LAMMPS was used with EAM to calculate the mean nearest-neighbour distance and surface energy of the 8 films with (010) faces that contain nickel tabulated below.

| crystal | crystal structure | film | mean nearest-neighbour distance (Å) | surface energy (J/m²) |
|---|---|---|---|---|
| Al3Ni(010) | C2/m | 6.9 Å | 2.581 | 1.372 |
| Ni2AgAu(010) | C2/m | 8.3 Å | 2.565 | 1.314 |
| NiCu4Ag(010) | Cm | 3.7 Å | 2.510 | 1.521 |
| Fe3CoNiPd(010) | Cm | 7.2 Å | 2.507 | 1.731 |
| Co3NiCu(010) | Imm2 | 5.3 Å | 2.485 | 1.931 |
| Fe3Co2Ni(010) | Cmmm | 11.7 Å | 2.441 | 1.723 |
| Fe6Co5Ni(010) | Cmmm | 11.9 Å | 2.438 | 1.739 |
| Al2CoNi2(010) | Imm2 | 7.0 Å | 2.426 | 2.378 |

Al2CoNi2(010) has the highest surface energy of all entries, at 2.378 J/m². At the other end is Ni2AgAu(010), with 1.314 J/m². Crystals with a larger mean nearest-neighbour distance generally have a lower surface energy, although the pattern is not without exceptions. Al3Ni(010) and Ni2AgAu(010) go against this tendency. The mean nearest-neighbour distance of Al3Ni(010) is larger (2.581 Å compared with 2.565 Å), but its surface energy, at 1.372 J/m², is higher than the 1.314 J/m² of Ni2AgAu(010).